This table covers elastic constant C11, maximum zone-centre phonon frequency without LO shift, shear modulus and elastic constant C13 for 11 crystals that contain platinum. The numbers come from calculations. They were run in MACE with MACE-MPA-0.

<table>
<tr><th>crystal</th><th>C11 (GPa)</th><th>max. phonon at Γ, no LO shift (cm⁻¹)</th><th>shear modulus (GPa)</th><th>C13 (GPa)</th></tr>
<tr><td>PtSnPbC (P3m1)</td><td>85.91</td><td>492</td><td>16.69</td><td>44.21</td></tr>
<tr><td>Ni2Pt2SiGe (P-6m2)</td><td>257.21</td><td>295</td><td>28.56</td><td>151.08</td></tr>
<tr><td>Pt6SiGe2 (P-62m)</td><td>262.83</td><td>296</td><td>32.66</td><td>174.75</td></tr>
<tr><td>Co2PtRuSi8 (P4/mmm)</td><td>217.10</td><td>353</td><td>34.66</td><td>153.94</td></tr>
<tr><td>CoPtSi4 (I4_1/amd)</td><td>190.75</td><td>365</td><td>35.42</td><td>137.22</td></tr>
<tr><td>Al3NiPt4 (P3m1)</td><td>213.03</td><td>370</td><td>52.89</td><td>139.42</td></tr>
<tr><td>Al4CoNi2Pt (P4/mmm)</td><td>246.21</td><td>352</td><td>67.23</td><td>165.30</td></tr>
<tr><td>Al4Pt3Rh (R3)</td><td>293.82</td><td>320</td><td>81.20</td><td>132.35</td></tr>
<tr><td>Pt4SbP7 (R3)</td><td>303.54</td><td>438</td><td>91.05</td><td>114.45</td></tr>
<tr><td>FeCo3Pt4 (P-4m2)</td><td>317.38</td><td>224</td><td>94.04</td><td>191.22</td></tr>
<tr><td>CoNi6Pt (P4/mmm)</td><td>309.52</td><td>254</td><td>100.11</td><td>176.56</td></tr>
</table>

PtSnPbC has the highest maximum zone-centre phonon frequency without LO shift in the table, at 492 cm⁻¹. FeCo3Pt4 has the lowest, at 224 cm⁻¹. The elastic constant C13 tends to go against the maximum zone-centre phonon frequency without LO shift. Crystals whose maximum zone-centre phonon frequency without LO shift is higher mostly have an elastic constant C13 that is lower. Co2PtRuSi8 and Al4Pt3Rh break this trend. Co2PtRuSi8 has the higher maximum zone-centre phonon frequency without LO shift of the two, 353 cm⁻¹ against 320 cm⁻¹. Yet its elastic constant C13 is higher: 153.94 GPa against 132.35 GPa.